For 11 crystals that contain tantalum, the densities of states near the Fermi level were calculated with optB86b-vdW in VASP 6.6.1, and the results are collected in the following table. The crystal structures had been relaxed beforehand with r2SCAN. It should be borne in mind that the mean atomic mass is determined by the chemical formula alone and was not calculated.

| crystal | structure | mean atomic mass (u) | DOS within 0.2 eV of the Fermi level (states/eV per atom) |
|---|---|---|---|
| Ta2CN | P3m1 | 97 | 0.6 |
| Ta2C | CdI2 type | 125 | 0.2 |
| Ta3Nb2N5 | Amm2 | 80 | 0.1 |
| Ta3Si5 | Pmmm | 85 | 0.4 |
| Ta3As5 | Pmmm | 115 | 0.5 |
| TaW2CN2 | Cm | 98 | 0.3 |
| TiTaSi4 | Amm2 | 57 | 0.4 |
| TiTaNb2C4 | P2/m | 58 | 0.4 |
| SrTaO3 | I4/mcm | 63 | 0.2 |
| TaO2 | rutile | 71 | 0.4 |
| TaWN2 | P3m1 | 98 | 0.8 |

The mean atomic mass and the density of states near the Fermi level do not appear to be related in any clear way for the crystals listed here. The highest density of states near the Fermi level in the table is found for TaWN2 (0.8 states/eV per atom), and the lowest density of states near the Fermi level for Ta3Nb2N5 (0.1 states/eV per atom). The comparison of Ta2CN with TaW2CN2 is instructive. With a mean atomic mass of 97 u and 98 u, respectively, the two are almost alike in this respect, but their densities of states near the Fermi level of 0.6 states/eV per atom and 0.3 states/eV per atom are clearly distinct.